Worked example: shear modulus, longitudinal speed of sound, minimum optical phonon frequency and mean nearest-neighbour distance of crystals that contain titanium

Consider the 7 crystals that contain titanium in the table below, whose shear modulus, longitudinal speed of sound, minimum optical phonon frequency and mean nearest-neighbour distance have been obtained from PET-MAD-S 1.6 calculations run in UPET.

<table>
<tr><th>crystal</th><th>structure</th><th>shear modulus (GPa)</th><th>longitudinal speed of sound (km/s)</th><th>min. optical phonon at Γ (cm⁻¹)</th><th>mean nearest-neighbour distance (Å)</th></tr>
<tr><td>TiNbSi2</td><td>Pmmm</td><td>57</td><td>6.325</td><td>-113.26</td><td>2.5902</td></tr>
<tr><td>Ti2RuWO8</td><td>Cm</td><td>64</td><td>6.571</td><td>78.36</td><td>1.8780</td></tr>
<tr><td>ZrHfTiN3</td><td>P3m1</td><td>141</td><td>6.770</td><td>115.79</td><td>2.2054</td></tr>
<tr><td>Ti2AlGa</td><td>Pmmm</td><td>68</td><td>6.316</td><td>146.52</td><td>2.7836</td></tr>
<tr><td>ZrTi7S8</td><td>P-6m2</td><td>79</td><td>6.991</td><td>149.38</td><td>2.4935</td></tr>
<tr><td>Zr2HfTiN4</td><td>Imm2</td><td>171</td><td>7.377</td><td>154.85</td><td>2.2256</td></tr>
<tr><td>Ti2VCN2</td><td>I4/mmm</td><td>151</td><td>9.106</td><td>174.44</td><td>2.0735</td></tr>
</table>

There is a general tendency for the minimum optical phonon frequency to be higher in crystals whose shear modulus is higher, even if not every pair follows it. A case that runs against it is ZrHfTiN3, whose shear modulus of 141 GPa exceeds the 68 GPa of Ti2AlGa, while its minimum optical phonon frequency of 115.79 cm⁻¹ is lower than the value for Ti2AlGa, 146.52 cm⁻¹. For the 3 crystals that contain nitrogen, the minimum optical phonon frequency averages 148.36 cm⁻¹, whereas the remaining crystals have a mean of 65.25 cm⁻¹. When a phonon frequency in the table carries a minus sign, the mode is in fact imaginary. Such a mode indicates that the structure is unstable in the form considered here, and the entry should be read with that in mind. These results say nothing about whether each crystal can be made in practice, and a few of them exist so far only on paper.